### Calculated maximum shift of a host atom, defect formation energy and outward shift of the neighbours of molybdenum vacancies in crystals that contain sulfur

Below are the maximum shift of a host atom, defect formation energy and outward shift of the neighbours of 14 molybdenum vacancies in crystals that contain sulfur. They come from r2SCAN+D3(BJ) calculations in VASP 6.6.1.

```
crystal     crystal structure                                       defect  max. shift of a host atom (Å)  defect formation energy (eV)  mean outward shift of neighbours (Å)
Mo3SnS8                 P-6m2   Mo vacancy (site 2 of 2), cell of 35 atoms                          0.335                         6.109                                  0.06
MoSeS                   P-6m2  Mo vacancy (next to 6 Se), cell of 23 atoms                          0.069                         5.541                                 -0.07
Mo4SeS7                  P3m1   Mo vacancy (site 4 of 4), cell of 35 atoms                          0.102                         7.137                                  0.07
NbWMo2S8                 Pmm2   Mo vacancy (site 1 of 2), cell of 23 atoms                          0.104                         6.931                                  0.04
VMoS4                   P-6m2                 Mo vacancy, cell of 23 atoms                          0.048                         7.170                                  0.01
ZrWMo2S8                 Pmm2   Mo vacancy (site 1 of 2), cell of 23 atoms                          0.695                         4.337                                  0.12
NbMoSe2S2               P-6m2                 Mo vacancy, cell of 23 atoms                          0.050                         5.503                                  0.00
ReMo3S8                  Pmm2   Mo vacancy (site 3 of 3), cell of 23 atoms                          0.067                         6.865                                  0.00
TaMoSe2S2               P-6m2                 Mo vacancy, cell of 23 atoms                          0.051                         5.561                                  0.00
W2Mo2Se7S                P3m1  Mo vacancy (next to 6 Se), cell of 35 atoms                          0.021                         5.699                                  0.00
WMoSeS3                  P3m1   Mo vacancy (next to 6 S), cell of 35 atoms                          0.149                         7.101                                  0.08
WMoS4                   P-6m2                 Mo vacancy, cell of 23 atoms                          0.043                         7.190                                  0.00
Mo2Se3S                  P3m1  Mo vacancy (next to 6 Se), cell of 23 atoms                          0.062                         5.624                                 -0.06
Ta2Mo2Se7S               P3m1   Mo vacancy (site 2 of 2), cell of 35 atoms                          0.094                         5.724                                  0.06
```

In most cases, a larger maximum shift of a host atom goes with a larger outward shift of the neighbours. An exception is the Mo vacancy in MoSeS. Its maximum shift of a host atom of 0.069 Å is larger than the 0.048 Å of the Mo vacancy in VMoS4. Its outward shift of the neighbours of -0.07 Å is smaller than the 0.01 Å of the Mo vacancy in VMoS4. Defect energies are for neutral defects, with atoms exchanged with the pure elements.